Computed Fermi velocity, volume per atom and density of crystals of three elements

Listed are 11 crystals of three elements with their Fermi velocity, volume per atom and density, as calculated in VASP 6.6.1 with PBEsol.

| crystal | structure | mean Fermi velocity (×10⁵ m/s) | volume per atom (Å³) | density (g/cm³) |
|---|---|---|---|---|
| HfWB2 | Amm2 | 4.91 | 11.228 | 14.2 |
| TaVC2 | R-3m | 4.94 | 9.916 | 10.7 |
| NiAuO2 | R-3m | 2.85 | 11.153 | 10.7 |
| HfVNi2 | P4/mmm | 2.48 | 13.556 | 10.6 |
| Ni2AgRh | P3m1 | 2.11 | 12.936 | 10.5 |
| Ag2PdSn | P3m1 | 6.93 | 17.939 | 10.2 |
| Nb2PbS | Imm2 | 2.72 | 18.947 | 9.3 |
| AlCuAg2 | P4/mmm | 11.03 | 14.840 | 8.6 |
| TbZn2Ga | Heusler | 1.33 | 17.598 | 8.5 |
| Sc2AuSn | F-43m | 1.39 | 20.431 | 8.2 |
| SiGe2C | R3m | 8.61 | 15.314 | 5.0 |

The density ranged from 5.0 g/cm³ for SiGe2C to 14.2 g/cm³ for HfWB2. On the whole, a larger volume per atom went with a lower density in this table.

Nb2PbS and SiGe2C did not fit the tendency. Nb2PbS had the larger volume per atom, 18.947 Å³ against 15.314 Å³, and still the higher density, 9.3 g/cm³ against 5.0 g/cm³. Density is the mean atomic mass divided by the volume per atom. For Nb2PbS the mean atomic mass was 106 u, against 46 u for SiGe2C, which made Nb2PbS denser despite its larger volume per atom. The tendency also failed for Ag2PdSn compared with AlCuAg2: the volume per atom was 17.939 Å³ for Ag2PdSn and 14.840 Å³ for AlCuAg2, so Ag2PdSn had the larger volume per atom, but the density of Ag2PdSn (10.2 g/cm³) was higher than that of AlCuAg2 (8.6 g/cm³). Even though its atoms took up more space, Ag2PdSn was denser than AlCuAg2. The reason was the heavier average atom of Ag2PdSn, 110 u compared with 77 u, since density equals mean atomic mass over volume per atom.